# Transverse speed of sound and estimated Vickers hardness, calculated for crystals that contain indium

Calculated values of transverse speed of sound and estimated Vickers hardness are given for 10 crystals that contain indium. The calculations used r2SCAN+D3(BJ) in the unnamed plane-wave code. Unlike the other columns, the mean atomic mass comes from the formula alone.

```
crystal          structure  mean atomic mass (u)  transverse speed of sound (km/s)  estimated Vickers hardness (GPa)
Al3Ga2InN6            P31m                 34.94                             4.613                                16
AlGaInN3                Cc                 42.26                             4.090                                15
Al3Ga2InP6            P31m                 43.42                             3.777                                 7
Al3Ga2InAs6           P31m                 65.40                             3.003                                 6
Al3In3SbAs3P2         P31m                 69.49                             2.774                                 5
InP            zinc blende                 72.90                             2.687                                 5
In4AsP3                 Cm                 78.39                             2.570                                 5
In6Sb2As3P            P31m                 99.02                             2.125                                 4
GaInSb2              P-4m2                107.02                             2.194                                 4
InSb           zinc blende                118.29                             2.007                                 3
```

The transverse speed of sound and the mean atomic mass broadly run in opposite directions: crystals with a higher transverse speed of sound generally have a lower mean atomic mass. GaInSb2 and In6Sb2As3P run against this: GaInSb2 has the higher transverse speed of sound (2.194 km/s against 2.125 km/s), yet its mean atomic mass is higher, 107.02 u against 99.02 u. Values of transverse speed of sound range from 2.007 km/s for InSb to 4.613 km/s for Al3Ga2InN6. Along the series Al3Ga2InN6 4.613 km/s, Al3Ga2InP6 3.777 km/s, Al3Ga2InAs6 3.003 km/s, where one element moves down its group, the transverse speed of sound falls at every step. The mean transverse speed of sound is 3.651 km/s over the 5 crystals that contain aluminium and 2.317 km/s over the remainder.